Table of formation energy, band gap and volume per atom for crystals of space group P2/c

The table lists the formation energy, band gap and volume per atom of 13 crystals of space group P2/c. All values were calculated with PBE in GPAW 26.7.0.

```
crystal	formation energy (eV/atom)	band gap (eV)	volume per atom (Å³)
TaAsP	-0.572	0.000	17.209
AgAuTe4	-0.079	0.000	29.289
TiVSi4	-0.497	0.000	13.523
TiSiGe	-0.473	0.000	15.163
SiSn	0.291	0.000	22.042
ZrWO4	-2.419	0.000	13.553
SiGe	0.284	0.000	17.327
LiAuTe4	-0.274	0.147	29.872
NaAuTe4	-0.261	0.406	33.955
Pb4SeS3	-0.548	0.407	27.718
YSbO4	-2.373	2.567	12.974
ZrTiO4	-3.219	2.775	13.076
YNbO4	-3.197	3.435	12.372
```

The formation energy of SiSn is 0.291 eV/atom, the highest in the table. The formation energy of ZrTiO4 is -3.219 eV/atom, the lowest. In most cases, a larger volume per atom goes with a higher formation energy. Compare LiAuTe4 with SiSn. The volume per atom is larger for LiAuTe4 (29.872 Å³) than for SiSn (22.042 Å³). Still, the formation energy of LiAuTe4 is lower, at -0.274 eV/atom against 0.291 eV/atom.